The table lists the mean nearest-neighbour distance and maximum zone-centre phonon frequency without LO shift of 17 crystals of space group I4/mmm. We calculate all values with MACE-MPA-0 in MACE 0.3.16.

\begin{tabular}{lrr}
\hline
crystal & mean nearest-neighbour distance (Å) & max. phonon at Γ, no LO shift (cm⁻¹) \\
\hline
Pd2BC2 & 1.6987 & 1330.4 \\
Mg2CrO4 & 1.9038 & 730.5 \\
Ba2Sc2CuO6 & 2.0715 & 706.0 \\
W2MoN3 & 2.1461 & 510.1 \\
Zr4GeO10 & 2.2059 & 649.6 \\
Ni2PtSi6 & 2.3832 & 319.6 \\
Co8Pt & 2.4615 & 239.6 \\
Nb2Se5 & 2.4688 & 262.3 \\
SrLi2Nb2S7 & 2.4974 & 411.0 \\
Al6Cu2Ru & 2.5157 & 313.8 \\
NiRh2 & 2.6085 & 226.0 \\
HoOs2Sn2 & 2.7677 & 226.9 \\
NbPt2 & 2.7754 & 180.7 \\
NiAg3 & 2.8370 & 172.1 \\
SrLi2Ta2Te7 & 2.8392 & 280.2 \\
Nb8Sn & 2.8463 & 206.7 \\
AuSn3 & 3.2528 & 106.6 \\
\hline
\end{tabular}

Most crystals follow one pattern here: the higher the maximum zone-centre phonon frequency without LO shift, the smaller the mean nearest-neighbour distance. Compared with NiRh2, SrLi2Ta2Te7 goes against the trend. It has a higher maximum zone-centre phonon frequency without LO shift, 280.2 cm⁻¹ instead of 226.0 cm⁻¹, and still its mean nearest-neighbour distance of 2.8392 Å is larger than the 2.6085 Å of NiRh2.